## Overview of films with (100) faces with calculated work function and density of states near the Fermi level

Below are 14 films with (100) faces, each with its work function and density of states near the Fermi level as calculated with revPBE in SIESTA. The crystal structures come from a prior relaxation with PBEsol.

\begin{tabular}{lrrrr}
\hline
crystal & crystal structure & film & work function (eV) & DOS within 0.2 eV of the Fermi level (states/eV per atom) \\
\hline
Cu2NCl(100) & C2 & 7.1 Å & 5.342 & 0.460 \\
NiCu(100) & C2/m & 8.1 Å & 4.867 & 1.150 \\
NiPtSi2(100) & Pmn2\_1 & 10.5 Å & 4.653 & 0.354 \\
NiSi(100) & Pnma & 5.1 Å & 4.634 & 0.737 \\
NiPdSi2(100) & Pmn2\_1 & 8.5 Å & 4.486 & 0.403 \\
Co2C(100) & Pnnm & 8.6 Å & 4.118 & 1.304 \\
TiVSi2Ge2(100) & C2 & 8.3 Å & 4.019 & 0.635 \\
In4CuAg(100) & I422 & 6.8 Å & 3.827 & 0.385 \\
V2Al5(100) & P4/mbm & 9.0 Å & 3.788 & 0.920 \\
Fe4Ni(100) & C2/m & 17.2 Å & 3.624 & 0.936 \\
SrSnP(100) & P4/nmm & 10.8 Å & 3.101 & 0.354 \\
Nb2WMo2(100) & C2/m & 19.5 Å & 3.054 & 0.618 \\
SrFe2O3(100) & Cmmm & 3.8 Å & 2.779 & 0.525 \\
HfTi3(100) & Imm2 & 4.5 Å & 2.574 & 1.700 \\
\hline
\end{tabular}

In this table, the density of states near the Fermi level and the work function show no clear relation.